Crystals of space group P4/mmm: electronic permittivity, formation energy, bulk modulus and mean nearest-neighbour distance

For 8 crystals of space group P4/mmm, the table reports the electronic permittivity, formation energy, bulk modulus and mean nearest-neighbour distance, computed at the LDA level in VASP.

| crystal | electronic relative permittivity | formation energy (eV/atom) | bulk modulus (GPa) | mean nearest-neighbour distance (Å) |
|---|---|---|---|---|
| Ba2ZrPbO6 | 5.23 | -2.8852 | 154.42 | 2.25 |
| Sr2ZrPbO6 | 4.80 | -2.8262 | 158.41 | 2.22 |
| Ca2ZrPbO6 | 4.79 | -2.6692 | 160.78 | 2.21 |
| BaSn2PbO6 | 5.31 | -2.1547 | 170.64 | 2.20 |
| Ca2ZrSnO6 | 4.33 | -3.0116 | 177.05 | 2.17 |
| ZrGe2SnO6 | 7.90 | -1.8732 | 182.45 | 2.17 |
| Ca2TiSnO6 | 4.97 | -2.9864 | 189.37 | 2.09 |
| Ca2TaAlO6 | 4.59 | -3.4176 | 202.28 | 2.01 |

Ca2TaAlO6 shows the highest bulk modulus in the set, 202.28 GPa, while Ba2ZrPbO6 shows the lowest, 154.42 GPa. The mean nearest-neighbour distance and the bulk modulus broadly move in opposite directions: where the mean nearest-neighbour distance is larger, the bulk modulus is usually lower. Along the series Ca2ZrPbO6 160.78 GPa, Sr2ZrPbO6 158.41 GPa, Ba2ZrPbO6 154.42 GPa, in which one element is replaced by the next one down its group, the bulk modulus decreases at each step.